The following table contains calculated values of the band gap and mean nearest-neighbour distance for 10 crystals that contain tellurium. The calculations were carried out in VASP 6.6.1 with HSEsol. The mean atomic mass is determined by the formula alone and does not come from the calculations.

| crystal | band gap (eV) | mean atomic mass (u) | mean nearest-neighbour distance (Å) |
|---|---|---|---|
| HgTe (zinc blende) | 0.00 | 164.1 | 2.81 |
| Sn2PbTe3 (P-3m1) | 0.36 | 137.9 | 3.15 |
| PdTe (NiAs type) | 0.00 | 117.0 | 2.77 |
| PdTe (rock salt) | 0.00 | 117.0 | 2.74 |
| PdTe (zinc blende) | 0.00 | 117.0 | 2.56 |
| ZnCdTe2 (Pmc2_1) | 1.79 | 108.2 | 2.67 |
| MgZnCd2Te4 (Pm) | 1.94 | 103.1 | 2.71 |
| MgCdTe2 (Pmc2_1) | 2.35 | 98.0 | 2.78 |
| AlTe (rock salt) | 0.00 | 77.3 | 2.88 |
| Al2TeS (P4/mmm) | 0.00 | 53.4 | 2.74 |

No clear relation between the mean atomic mass and the mean nearest-neighbour distance is seen in this table. The mean nearest-neighbour distance ranges from 2.56 Å for PdTe (zinc blende) to 3.15 Å for Sn2PbTe3.